### Work function and density of states near the Fermi level in films that contain lead

We calculated the work function and density of states near the Fermi level of 9 films that contain lead. The method was PBE. The program was VASP 6.6.1. The results are collected in the table below.

| crystal | crystal structure | film | work function (eV) | DOS within 0.2 eV of the Fermi level (states/eV per atom) |
|---|---|---|---|---|
| Li5Al9Pb6(100) | – | 10 Å, Pb at the surface | 3.69 | 0.396 |
| YSc3Pb2(10-10) | – | 9 Å, Y at the surface | 3.13 | 1.576 |
| Si4GePb(11-20) | P3m1 | 6.1 Å | 4.48 | 0.298 |
| InPbTe2(11-20) | R-3m | 9.0 Å | 4.33 | 0.222 |
| Ag3Hg2Pb5(110) | – | 13 Å, Hg at the surface | 4.09 | 0.500 |
| Pt4Si2GePb(010) | – | 12 Å, Pb at the surface | 4.06 | 0.427 |
| NiPb3P4(100) | I-42m | 14.8 Å | 4.23 | 0.346 |
| Ag3Au2Pb5(110) | – | 13 Å, Au at the surface | 4.05 | 0.452 |
| Ti9SnPb2(0001) | – | 7 Å, Pb at the surface | 4.11 | 1.307 |

Let us start with the work function. Si4GePb(11-20) has the largest work function in the table, at 4.48 eV. YSc3Pb2(10-10) has the smallest, at 3.13 eV. A pattern appears when we sort by work function. As the work function becomes larger, the density of states near the Fermi level mostly becomes lower. Some crystals may break the pattern. Be careful with this trend. For Ti9SnPb2(0001), the work function is 4.11 eV and the density of states near the Fermi level is 1.307 states/eV per atom. For Li5Al9Pb6(100), the work function is 3.69 eV and the density of states near the Fermi level is 0.396 states/eV per atom. Here the larger work function comes with a density of states near the Fermi level that is higher. The work function hardly differs between Pt4Si2GePb(010) (4.06 eV) and Ti9SnPb2(0001) (4.11 eV). The density of states near the Fermi level differs clearly: 0.427 states/eV per atom for Pt4Si2GePb(010), 1.307 states/eV per atom for Ti9SnPb2(0001).